### Computed surface energy and mean nearest-neighbour distance for films with (10-10) faces

I computed the surface energy and mean nearest-neighbour distance for 10 films with (10-10) faces with SevenNet-l3i5+D3(BJ), using SevenNet, and collect the results in the following table.

| crystal | crystal structure | film | surface energy (J/m²) | mean nearest-neighbour distance (Å) |
|---|---|---|---|---|
| CsCdBr3(10-10) | P6_3/mmc | 19.8 Å | 0.144 | 2.99 |
| GaInS3(10-10) | R32 | 5.5 Å | 0.295 | 2.31 |
| CdS(10-10) | wurtzite | 10.9 Å | 0.490 | 2.49 |
| Na2MgPb(10-10) | P6_3/mmc | 17.8 Å | 0.597 | 3.07 |
| ZnTe(10-10) | P6_3mc | 5.0 Å | 0.603 | 2.56 |
| AlP(10-10) | wurtzite | 16.7 Å | 1.048 | 2.34 |
| ZnO(10-10) | wurtzite | 11.4 Å | 1.155 | 1.94 |
| AlN(10-10) | wurtzite | 5.4 Å | 2.485 | 1.80 |
| Al5GaN6(10-10) | P31m | 9.4 Å | 2.691 | 1.85 |
| Si5PbC6(10-10) | P31m | 14.4 Å | 2.930 | 1.88 |

In this table Na2MgPb(10-10) has the largest mean nearest-neighbour distance, 3.07 Å, and AlN(10-10) the smallest, 1.80 Å. The surface energy and the mean nearest-neighbour distance tend to move in opposite directions: where the surface energy is higher, the mean nearest-neighbour distance is mostly smaller. I note an exception in ZnTe(10-10) and GaInS3(10-10): ZnTe(10-10) has the higher surface energy (0.603 J/m², against 0.295 J/m² for GaInS3(10-10)), while its mean nearest-neighbour distance of 2.56 Å is larger than the 2.31 Å of GaInS3(10-10).